Calculations with PBEsol+SOC in GPAW 26.7.0 gave the densities of states near the Fermi level of 8 crystals of four elements. The table below shows the results. The crystal structures had been relaxed with PBEsol before these calculations. Unlike the other values, the mean atomic mass follows directly from the formula.

```
crystal      structure  mean atomic mass (u)  DOS within 0.2 eV of the Fermi level (states/eV per atom)
ScTaIn2As2        F222                   101                                                      0.473
SrZrZn4Sb4        P2/m                    93                                                      0.460
BaTiNi2Sb2         R3m                    91                                                      0.429
Ta2Nb2Si3Ge         Pm                    88                                                      0.402
Hf4Al2CN         P-3m1                    99                                                      0.359
AlGa3As2N2        Cmm2                    52                                                      0.130
In3AsPN           P3m1                    77                                                      0.115
Ga3AsPN           P3m1                    55                                                      0.085
```

The mean atomic mass and the density of states near the Fermi level tend to rise together. A higher mean atomic mass usually goes with a higher density of states near the Fermi level. The tendency does not hold for Hf4Al2CN and BaTiNi2Sb2. The mean atomic mass of Hf4Al2CN is higher: 99 u against 91 u. But its density of states near the Fermi level is lower: 0.359 states/eV per atom against 0.429 states/eV per atom. ScTaIn2As2 has the highest density of states near the Fermi level in the table (0.473 states/eV per atom). The lowest belongs to Ga3AsPN (0.085 states/eV per atom).